# Table of minimum optical phonon frequency, volume per atom and maximum zone-centre phonon frequency without LO shift for crystals that contain aluminium

This table holds the minimum optical phonon frequency, volume per atom and maximum zone-centre phonon frequency without LO shift of 15 crystals that contain aluminium. The numbers come from MACE-MPA-0 calculations run in MACE 0.3.16.

\begin{tabular}{lrrrr}
\hline
crystal & structure & min. optical phonon at Γ (cm⁻¹) & volume per atom (Å³) & max. phonon at Γ, no LO shift (cm⁻¹) \\
\hline
HfAl2GeO6 & P4/mmm & -232.10 & 9.982 & 849 \\
Li4AlGa3O8 & P-3m1 & -201.73 & 10.976 & 884 \\
La2YAlO6 & P3m1 & -186.24 & 14.197 & 692 \\
AlCuRh & Fmmm & -141.56 & 13.984 & 347 \\
ScAl2InO6 & P2\_1/c & -100.06 & 11.216 & 756 \\
TiNbAlO6 & P4\_2nm & -70.35 & 10.659 & 808 \\
Al7Ni3 & Im-3m & 57.58 & 14.684 & 360 \\
Ta4Al11Ru & C222 & 58.11 & 15.416 & 369 \\
AlGaCu2O4 & P-3m1 & 62.43 & 10.862 & 724 \\
Al2MoB2 & Imm2 & 65.14 & 12.293 & 743 \\
HfTi4Al2N7 & R3m & 76.71 & 9.674 & 705 \\
Al2CoCu & Cmme & 108.49 & 12.371 & 471 \\
AlGa & P4/mmm & 127.32 & 17.241 & 218 \\
AlNiCuRh & F-43m & 140.99 & 12.727 & 270 \\
Al2FeRuO6 & R3 & 155.33 & 9.818 & 600 \\
\hline
\end{tabular}

The volume per atom is largest for AlGa (17.241 Å³) and smallest for HfTi4Al2N7 (9.674 Å³). Compare the volume per atom and maximum zone-centre phonon frequency without LO shift columns. Mostly, where the volume per atom is larger, the maximum zone-centre phonon frequency without LO shift is lower. Compare Li4AlGa3O8 (volume per atom 10.976 Å³, maximum zone-centre phonon frequency without LO shift 884 cm⁻¹) with HfTi4Al2N7 (volume per atom 9.674 Å³, maximum zone-centre phonon frequency without LO shift 705 cm⁻¹). Li4AlGa3O8 has the larger volume per atom, yet the higher maximum zone-centre phonon frequency without LO shift. In this table, imaginary phonon frequencies are listed as negative numbers. A single such frequency is enough to show that the structure is not stable in this form.